**Calculated density of states near the Fermi level and substitution energy for point defects in crystals that contain aluminium**

This table collects 13 point defects in crystals that contain aluminium. Their density of states near the Fermi level and substitution energy were calculated with VASP 6.6.1 at the PBEsol level.

| crystal | crystal structure | defect | DOS within 0.4 eV of the Fermi level (states/eV per atom) | substitution energy (eV) |
|---|---|---|---|---|
| Al3Ru2 | I4/mmm | Pb-doped, cell of 25 atoms | 0.311 | 2.87 |
| Ti3Al5Co4 | Pm | Mg-doped, cell of 24 atoms | 0.721 | 1.35 |
| AlIn2SbP2 | P3m1 | Te-doped, cell of 24 atoms | 0.179 | 0.81 |
| AlCu | R-3m | Cd-doped, cell of 32 atoms | 0.307 | 0.77 |
| Al2Pt | antifluorite | Ge-doped, cell of 24 atoms | 0.381 | 0.62 |
| Al8CdCu3 | Cmmm | Ag-doped, cell of 24 atoms | 0.274 | 0.39 |
| AlRu | R-3m | Ge-doped, −1.5% biaxial strain in the (111) plane, cell of 32 atoms | 0.681 | 0.28 |
| Al7Ga | Cmmm | Si-doped, cell of 32 atoms | 0.384 | 0.26 |
| Al7Si | P4/mmm | Hg-doped, cell of 64 atoms | 0.408 | 0.20 |
| Hf3TiAl2C2 | P3m1 | Zr-doped, cell of 32 atoms | 0.344 | -0.05 |
| LaAl2Ru2B | P4/mmm | Pt-doped, cell of 24 atoms | 0.401 | -0.35 |
| Li9Al4 | C2/m | Hg-doped, cell of 26 atoms | 0.289 | -0.57 |
| Al3Ga4BAs4N4 | P3m1 | Se-doped, cell of 32 atoms | 0.109 | -0.81 |

In this table, density of states near the Fermi level and substitution energy do not appear to be related in any clear way. Among the crystals in the table, Pb-doped Al3Ru2 has the highest substitution energy at 2.87 eV, and Se-doped Al3Ga4BAs4N4 has the lowest at -0.81 eV. For Pb-doped Al3Ru2 and Cd-doped AlCu the density of states near the Fermi level is almost the same (0.311 states/eV per atom versus 0.307 states/eV per atom), yet the substitution energy of Pb-doped Al3Ru2 is 2.87 eV and that of Cd-doped AlCu is 0.77 eV.